# Calculated minimum direct gap, electron affinity and ionisation energy for films that contain tellurium

I ran PBE calculations in GPAW for 19 films that contain tellurium, and the table gives their minimum direct gap, electron affinity and ionisation energy. The geometries come from a prior relaxation carried out with PBEsol.

```
crystal,crystal structure,film,minimum direct gap (eV),electron affinity (eV),ionisation energy (eV)
Zn2Cd2TeS3(11-20),–,"8 Å, Te at the surface",2.212,3.595,5.808
Mg2Zn2Te3S(010),Cm,4.3 Å,3.000,2.798,5.798
TeO2(001),P4_12_12,7.4 Å,3.335,2.395,5.731
Zn2TeS(11-20),P3m1,6.1 Å,2.302,3.370,5.603
In2TeS(110),Pmn2_1,7.8 Å,0.800,4.611,5.410
MgHg2Te2S(100),Imm2,4.5 Å,1.114,4.115,5.229
HgCdTe2(100),Pmn2_1,9.2 Å,1.266,3.946,5.212
Cd4HgTe5(100),Imm2,4.6 Å,2.028,3.149,5.177
Cd4TeSe3(10-10),–,"15 Å, Te at the surface",0.653,4.424,5.077
AlCuTe2(110),I-42d,6.4 Å,0.347,4.667,4.884
HgTe(110),zinc blende,9.2 Å,0.693,4.168,4.861
ZnTe(10-10),P6_422,9.9 Å,1.058,3.792,4.826
Sn2TeSe(11-20),R-3m,4.3 Å,1.154,3.665,4.728
Te8S(100),C2,3.7 Å,1.312,3.649,4.696
Sb4Te5Se(010),C2/m,4.2 Å,1.170,3.359,4.529
PbTe(001),rock salt,16.1 Å,0.783,3.708,4.492
Sn2PbTe2Se(11-20),P3m1,4.4 Å,1.126,3.403,4.469
Bi3SbTe4Se2(010),Cm,4.3 Å,1.155,3.282,4.437
LiAgTe(110),half-Heusler,4.6 Å,1.442,2.879,4.321
```

In this set, TeO2(001) has the largest minimum direct gap and AlCuTe2(110) the smallest minimum direct gap, with values of 3.335 eV and 0.347 eV. Crystals with a larger electron affinity mostly have a smaller minimum direct gap. Zn2Cd2TeS3(11-20) does not follow this: its electron affinity is larger than that of Bi3SbTe4Se2(010) (3.595 eV against 3.282 eV), yet its minimum direct gap is larger (2.212 eV against 1.155 eV). I split the table into the 4 crystals that contain zinc and the others. The mean minimum direct gap is 2.143 eV in the first group and 1.225 eV in the second.